We calculated the surface energy and mean nearest-neighbour distance of 10 films with (11-20) faces that contain arsenic with PET-OMat-S, using UPET 0.3.1, and collect the results in the table below.

| crystal | crystal structure | film | surface energy (J/m²) | mean nearest-neighbour distance (Å) |
|---|---|---|---|---|
| B2SbAs(11-20) | R3m | 5.3 Å | 1.19 | 2.021 |
| Ga2AsN(11-20) | P3m1 | 7.1 Å | 0.02 | 2.051 |
| In2AsN(11-20) | P3m1 | 3.9 Å | 0.22 | 2.209 |
| NaBeAs(11-20) | P6_3/mmc | 5.7 Å | 0.80 | 2.370 |
| In4As2PN(11-20) | R3m | 10.2 Å | 0.30 | 2.446 |
| Al2Ga2SbAs3(11-20) | R3m | 6.2 Å | 0.59 | 2.497 |
| AlGa2SbAs2(11-20) | P3m1 | 8.3 Å | 0.51 | 2.503 |
| Ga2InSb2As(11-20) | P3m1 | 6.5 Å | 0.38 | 2.632 |
| CaAl2InAs(11-20) | P3m1 | 4.4 Å | 0.48 | 2.682 |
| In2AsP(11-20) | R-3m | 9.8 Å | 0.48 | 2.718 |

Within this set, the surface energy and the mean nearest-neighbour distance show no clear relation to each other. Values of the surface energy span the interval between 0.02 J/m², found for Ga2AsN(11-20), and 1.19 J/m², found for B2SbAs(11-20).